## Crystals of space group Pm and their mean nearest-neighbour distance, Young's modulus and bulk modulus

The following table gives the mean nearest-neighbour distance, Young's modulus and bulk modulus for 7 crystals of space group Pm. Every entry is the result of a SevenNet-0 calculation performed with SevenNet.

```
crystal         mean nearest-neighbour distance (Å)  Young's modulus (GPa)  bulk modulus (GPa)
Ni3Pd2Pt2IrSi4                                 2.35                     78                 193
Co6Pd3Ir                                       2.52                    164                 170
ZrTiNb2Si4                                     2.53                    152                 147
Ti2NbAl5Co4                                    2.53                    115                 143
Pd3PtGe4                                       2.53                     51                 109
Pt4Si3Ge3                                      2.44                     53                 107
Ga3In3Sb3AsP2                                  2.54                     45                  44
```

I find that Young's modulus and bulk modulus tend to rise together: where the Young's modulus is higher, the bulk modulus is usually higher as well. A counterexample: ZrTiNb2Si4 (Young's modulus 152 GPa, bulk modulus 147 GPa) and Ni3Pd2Pt2IrSi4 (Young's modulus 78 GPa, bulk modulus 193 GPa). The Young's modulus of ZrTiNb2Si4 is higher, yet its bulk modulus is lower. The 3 crystals that contain platinum have a mean Young's modulus of 61 GPa, the others one of 119 GPa. The Young's modulus ranges from 45 GPa for Ga3In3Sb3AsP2 to 164 GPa for Co6Pd3Ir.